## Calculated minimum direct gaps of crystals of two elements

In the following table, 16 crystals of two elements are compared by their minimum direct gaps, as calculated with r2SCAN in GPAW 26.7.0. Before these calculations, all structures had been relaxed using PBE. No calculation is involved in the mean atomic mass, which is obtained from the formula of each crystal.

```
crystal,structure,mean atomic mass (u),minimum direct gap (eV)
Si3Sn,P3m1,50.7,0.289
CrSi2,P6_222,36.1,0.758
K3Sb,P6_3/mmc,59.8,0.769
InP,R-3m,72.9,0.831
HgTe,P3_121,164.1,1.030
CdSe2,Pa-3,90.1,1.137
ZnO,P6_422,40.7,1.186
SnO2,P4_2/nmc,50.2,1.411
Si2Ge,P3m1,42.9,1.443
SnO2,P3_121,50.2,2.406
Ga2O3,R-3c,37.5,3.199
Ta2O5,Pbam,63.1,3.365
CO2,Fd-3m,14.7,4.124
La2O3,P-3m1,65.2,4.351
CsI,CsCl type,129.9,4.483
HfO2,I4_1/amd,70.2,5.228
```

Knowing the mean atomic mass of a crystal in this table gives little indication of its minimum direct gap.